# Computed density of states near the Fermi level and work function for films that contain carbon

All values in the table were calculated with LDA in CP2K 2026.2 and give the density of states near the Fermi level and work function of 9 films that contain carbon. The structures had been relaxed with PBE before these calculations.

| crystal | crystal structure | film | DOS within 0.2 eV of the Fermi level (states/eV per atom) | work function (eV) |
|---|---|---|---|---|
| Si4C(110) | C2/m | 9.5 Å | 0.3 | 4.51 |
| TiC(001) | rock salt | 8.7 Å | 0.2 | 4.86 |
| TiMoC(11-20) | P3m1 | 6.0 Å | 0.9 | 3.77 |
| Zr4C3N(11-20) | R-3m | 5.0 Å | 0.5 | 3.76 |
| V2AlC(10-10) | P6_3/mmc | 12.6 Å | 0.8 | 4.02 |
| Ti4CN(100) | C2/m | 8.9 Å | 0.9 | 4.07 |
| Si2GeC(11-20) | P3m1 | 3.5 Å | 0.1 | 4.61 |
| Zr5CN4(110) | I4/mmm | 4.6 Å | 0.5 | 2.94 |
| Si3Ge3Sn2C2(010) | Cm | 7.5 Å | 0.2 | 4.59 |

With almost equal work function (3.77 eV vs. 3.76 eV), TiMoC(11-20) and Zr4C3N(11-20) still differ clearly in density of states near the Fermi level (0.9 states/eV per atom vs. 0.5 states/eV per atom). As a tendency, a lower density of states near the Fermi level is found together with a larger work function. Compared with Zr4C3N(11-20), Ti4CN(100) has the larger work function (4.07 eV against 3.76 eV), yet its density of states near the Fermi level is higher, at 0.9 states/eV per atom against 0.5 states/eV per atom. The 3 crystals that contain silicon have a mean density of states near the Fermi level of 0.2 states/eV per atom, the others one of 0.6 states/eV per atom.